The elastic constant C11, shear modulus and elastic constant C12 in this table rest on calculations with PBEsol+D3 in SIESTA and cover 10 crystals of four elements.

| crystal | structure | C11 (GPa) | shear modulus (GPa) | C12 (GPa) |
|---|---|---|---|---|
| MgCd3Se2S2 | P3m1 | 83 | 13 | 58.36 |
| Cd5TeSe2S2 | I-4m2 | 88 | 13 | 47.92 |
| CdHgSeS | P3m1 | 97 | 14 | 68.22 |
| Li2CdSnS4 | I-42m | 66 | 16 | 48.65 |
| CsNaGeF6 | F-43m | 55 | 16 | 26.55 |
| AgBiPCl | R3m | 98 | 17 | 46.81 |
| ZnCd3SeS3 | R3m | 105 | 18 | 62.61 |
| AlInSbP | P3m1 | 103 | 29 | 43.69 |
| Sr2Au2AsP | P-6m2 | 156 | 39 | 62.29 |
| MgGaInO4 | R3m | 231 | 57 | 133.71 |

The elastic constant C11 ranges from 55 GPa for CsNaGeF6 to 231 GPa for MgGaInO4. The shear modulus and the elastic constant C11 mostly rise together: a higher shear modulus usually comes with a higher elastic constant C11. One exception involves CsNaGeF6 and Cd5TeSe2S2. The shear modulus of CsNaGeF6 (16 GPa) exceeds that of Cd5TeSe2S2 (13 GPa), while its elastic constant C11 (55 GPa) is lower than that of Cd5TeSe2S2 (88 GPa).